We calculate elastic constant C33, elastic constant C13 and lattice parameter c for 13 crystals of space group P4/mmm that contain nitrogen with PBE, running CP2K, and list the results below.

```
crystal    C33 (GPa)  C13 (GPa)  c (Å)
K2CaIN            88         12  4.623
CaAg2IN           89         41  5.035
GaInN2           265        123  4.540
Sc2InBiN4        267         93  4.786
ScInN2           275        119  4.664
InAlN2           306        136  4.464
YSc2InN4         310        103  4.692
ZrSiCN           313         84  4.756
ScBN2            334        132  4.221
HfGeN2           361        108  4.608
HfNbCN           556        125  4.542
HfNbN2           598        125  4.495
TaNbCN           682        137  4.451
```

For the elastic constant C13, TaNbCN leads the table with 137 GPa, and K2CaIN comes last with 12 GPa. We see a general tendency for a larger lattice parameter c to go with a lower elastic constant C13.

Not every pair follows the pattern. For Sc2InBiN4 and K2CaIN, the lattice parameters c are 4.786 Å and 4.623 Å, so Sc2InBiN4 has the larger lattice parameter c, yet the elastic constants C13 are 93 GPa and 12 GPa, and the elastic constant C13 of Sc2InBiN4 is the higher one. Averaged over the 3 crystals that contain niobium, the elastic constant C13 is 129 GPa, against 95 GPa for the rest. K2CaIN matches HfGeN2 closely in lattice parameter c (4.623 Å against 4.608 Å) but not in elastic constant C13, where it has 12 GPa against 108 GPa.